Band gaps across a set of crystals of space group P6_3/mmc

For 6 crystals of space group P6_3/mmc, the band gaps were calculated with LDA+SOC using GPAW 26.7.0, and the results are collected in the following table. The crystal structures were not relaxed with the method used for the properties but, in a preceding step, with r2SCAN+rVV10. The column for the mean atomic mass requires no calculation, as its values are determined by the chemical formula alone.

| crystal | band gap (eV) | mean atomic mass (u) |
|---|---|---|
| BAs | 0.0 | 42.9 |
| BP | 0.0 | 20.9 |
| BSb | 0.0 | 66.3 |
| MoTe2 | 0.7 | 117.0 |
| MoSe2 | 0.8 | 84.6 |
| BN | 3.4 | 12.4 |

Within this set, the band gap of a crystal gives little indication of its mean atomic mass.